Let's look at 9 crystals of space group P3m1. We use SIESTA 5.4.2 with RPBE to calculate their minimum direct gap and effective electron mass, and the table sums them up. Before these calculations, we relax the crystal structures with a different method, PBEsol. We don't compute the mean atomic mass. It follows directly from the chemical formula.

| crystal | minimum direct gap (eV) | electron mass (mₑ) | mean atomic mass (u) |
|---|---|---|---|
| Zn4Cd4Te7Se | 1.19 | 0.095 | 105.2 |
| YGa3In2N6 | 0.76 | 0.125 | 51.0 |
| ScGa3In2N6 | 0.87 | 0.160 | 47.3 |
| Ga3In2BN6 | 0.84 | 0.155 | 44.5 |
| Si3CO8 | 5.07 | 0.754 | 18.7 |
| Si4PbC5 | 1.41 | 0.522 | 38.0 |
| ScGaInN3 | 1.94 | 0.393 | 45.3 |
| ZnS | 2.73 | 0.195 | 48.7 |
| AlGaIn4P6 | 0.73 | 0.155 | 61.8 |

The table shows a clear tendency. Crystals whose mean atomic mass is higher mostly have an effective electron mass that is smaller. Not every pair follows it. ZnS has a mean atomic mass of 48.7 u and Ga3In2BN6 one of 44.5 u, but the effective electron mass of ZnS is 0.195 mₑ, which is larger than the 0.155 mₑ of Ga3In2BN6. The effective electron mass runs from 0.095 mₑ for Zn4Cd4Te7Se up to 0.754 mₑ for Si3CO8.

These results leave open whether every crystal in the list can be made, and some of them exist only on paper.